# Computed values for point defects in crystals that contain silicon: gap between filled and empty levels and outward shift of the neighbours

For 8 point defects in crystals that contain silicon, we collect here the gap between filled and empty levels and outward shift of the neighbours as calculated with PBEsol using VASP 6.6.1.

| crystal | crystal structure | defect | gap between filled and empty levels (eV) | mean outward shift of neighbours (Å) |
|---|---|---|---|---|
| Si11Ge3 | R3m | Ge vacancy (next to 3 Ge and 1 Si), cell of 41 atoms | 0.000 | -0.5 |
| Li2MgSi | P-43m | Li vacancy (site 2 of 3), cell of 31 atoms | 0.000 | -0.4 |
| SiSn | R-3m | Si vacancy (next to 4 Sn), cell of 31 atoms | 0.000 | -0.3 |
| Si5Ge4Sn3 | P3m1 | Si vacancy (site 1 of 5), cell of 35 atoms | 0.000 | -0.3 |
| Zr2SiGeO8 | P-4m2 | Ge-on-Zr antisite, cell of 24 atoms | 4.001 | -0.2 |
| SnSiO4 | Cmmm | Si-on-Sn antisite, −1.5% biaxial strain in the (010) plane, cell of 24 atoms | 2.365 | -0.2 |
| Si13Ge | Cm | Ge-on-Si antisite (site 1 of 13), cell of 42 atoms | 0.472 | 0.0 |
| HfSi4GeN8 | I-4 | Ge-on-Si antisite, cell of 28 atoms | 2.394 | 0.1 |

A close match in gap between filled and empty levels does not guarantee a similar outward shift of the neighbours. For the Si-on-Sn antisite in SnSiO4 and the Ge-on-Si antisite in HfSi4GeN8, the gap between filled and empty levels is 2.365 eV and 2.394 eV, while the outward shift of the neighbours is -0.2 Å and 0.1 Å. Looking down the table, the crystals with a larger gap between filled and empty levels mostly show a larger outward shift of the neighbours as well. The Ge-on-Zr antisite in Zr2SiGeO8 does not fit this tendency: its gap between filled and empty levels is larger than that of the Ge-on-Si antisite in Si13Ge (4.001 eV against 0.472 eV), yet its outward shift of the neighbours is smaller (-0.2 Å against 0.0 Å).